Listed below are the minimum optical phonon frequency and mean nearest-neighbour distance of 14 crystals that contain carbon. All values were obtained from calculations with PBE+D3(BJ) in CP2K.

| crystal | min. optical phonon at Γ (cm⁻¹) | mean nearest-neighbour distance (Å) |
|---|---|---|
| SiC (Pnnm) | 201 | 1.7425 |
| GeSn2C (P-4m2) | 71 | 2.3767 |
| GePb4C3 (P-43m) | 56 | 2.4188 |
| GeSn4C3 (P-43m) | 93 | 2.2996 |
| LaC2 (I4/mmm) | 290 | 1.7365 |
| GePb4C3 (P-4m2) | 29 | 2.3932 |
| Ge3C (P3m1) | 50 | 2.1561 |
| Si2GeC (P-4m2) | 142 | 2.0609 |
| In2CS (P3m1) | 63 | 2.2898 |
| GeSn4C3 (P-4m2) | 53 | 2.2797 |
| SiC (wurtzite) | 262 | 1.8771 |
| GePb2C (P-4m2) | 43 | 2.4724 |
| Si3C (R3m) | 145 | 2.0085 |
| Si4GeC3 (P-43m) | 204 | 1.9889 |

A larger mean nearest-neighbour distance tends to go with a lower minimum optical phonon frequency in this table. GeSn2C and Ge3C run against this tendency. Although GeSn2C has the larger mean nearest-neighbour distance (2.3767 Å, compared with 2.1561 Å for Ge3C), its minimum optical phonon frequency of 71 cm⁻¹ is higher than the 50 cm⁻¹ of Ge3C. The largest mean nearest-neighbour distance in the table is found for GePb2C (2.4724 Å), the smallest for LaC2 (1.7365 Å).